Crystals that contain lanthanum: calculated shear modulus, effective electron mass, elastic constant C12 and Poisson's ratio

The table lists the shear modulus, effective electron mass, elastic constant C12 and Poisson's ratio of 6 crystals that contain lanthanum, calculated with PBE+D3(BJ) in VASP.

\begin{tabular}{lrrrrr}
\hline
crystal & structure & shear modulus (GPa) & electron mass (mₑ) & C12 (GPa) & Poisson's ratio \\
\hline
LaAlTe3 & P3m1 & 13.8 & 0.17 & 21.82 & 0.2970 \\
LaInTe3 & P3m1 & 10.9 & 0.39 & 23.89 & 0.3446 \\
LaGaTe3 & P3m1 & 13.7 & 0.67 & 22.66 & 0.3119 \\
LaIO & P4/nmm & 23.8 & 0.80 & 27.81 & 0.2016 \\
La2Se3 & R-3m & 11.5 & 0.96 & 25.23 & 0.3319 \\
LaScTe3 & P3m1 & 4.8 & 1.73 & 19.58 & 0.4116 \\
\hline
\end{tabular}

The crystal that ranks first in Poisson's ratio ranks last in shear modulus, and this reversal holds throughout the table. The series LaAlTe3 13.8 GPa, LaGaTe3 13.7 GPa, LaInTe3 10.9 GPa differs in one element only, taken down its group, and the shear modulus decreases throughout.